### Calculated values of mean nearest-neighbour distance, effective hole mass and effective electron mass across crystals that contain phosphorus

The table that follows reports the mean nearest-neighbour distance, effective hole mass and effective electron mass of 8 crystals that contain phosphorus, each calculated with OFR2 in VASP.

| crystal | mean nearest-neighbour distance (Å) | hole mass (mₑ) | electron mass (mₑ) |
|---|---|---|---|
| CsNa2P (Heusler) | 3.246 | 0.344 | 0.3 |
| KMg4As2P (P4/mmm) | 2.740 | 0.635 | 0.4 |
| InP (wurtzite) | 2.545 | 0.178 | 0.1 |
| AlCdPS (R3m) | 2.363 | 0.362 | 0.2 |
| CdSiP2 (I-42d) | 2.328 | 0.286 | 0.4 |
| Be2SiGeAs2P2 (P1) | 2.218 | 0.272 | 0.3 |
| Ga3BP2N2 (P-4m2) | 1.993 | 0.242 | 0.1 |
| B2PN (Pmn2_1) | 1.687 | 0.369 | 0.6 |

The effective electron mass and the effective hole mass largely move together, so a larger effective electron mass mostly comes with a larger effective hole mass. Compare CdSiP2 with AlCdPS. The effective electron mass is larger for CdSiP2 (0.4 mₑ against 0.2 mₑ), but the effective hole mass of CdSiP2 is smaller (0.286 mₑ against 0.362 mₑ).